# Computed values of degree of spin polarisation near the Fermi level, density of states near the Fermi level and maximum atomic spin moment, crystals of space group Pmm2

This table holds the calculated degree of spin polarisation near the Fermi level, density of states near the Fermi level and maximum atomic spin moment of 8 crystals of space group Pmm2. The calculations were done in FLEUR MaX-R8.1 at the LDA level. All calculations start from structures relaxed beforehand with PBE. Unlike the other columns, the mean atomic mass is simply worked out from the formula.

| crystal | degree of spin polarisation (%) | mean atomic mass (u) | DOS within 0.2 eV of the Fermi level (states/eV per atom) | max. spin moment of an atom (μB) |
|---|---|---|---|---|
| MnFeCo2Ni4 | 5.03 | 57.93 | 1.157 | 2.7 |
| FeCo3 | 23.46 | 58.16 | 1.395 | 2.2 |
| FeNi2Rh | 5.77 | 69.04 | 1.075 | 2.8 |
| FeCoPd2 | 67.91 | 81.90 | 0.950 | 2.9 |
| FeNi2Pt | 57.29 | 92.08 | 0.950 | 2.9 |
| Fe2CoNi2Pt3 | 45.85 | 109.16 | 0.798 | 3.0 |
| Co2Ni2PdPt3 | 62.70 | 115.86 | 1.522 | 1.9 |
| CoAg2Au | 72.39 | 117.91 | 1.058 | 1.8 |

Looking at the degree of spin polarisation near the Fermi level column, the values range from 5.03 % for MnFeCo2Ni4 up to 72.39 % for CoAg2Au. Crystals with a higher degree of spin polarisation near the Fermi level mostly have a higher mean atomic mass as well. An exception: FeCoPd2 has a degree of spin polarisation near the Fermi level of 67.91 % and Fe2CoNi2Pt3 one of 45.85 %, so the degree of spin polarisation near the Fermi level of FeCoPd2 is higher. Even so, the mean atomic mass of FeCoPd2 (81.90 u) is lower than that of Fe2CoNi2Pt3 (109.16 u).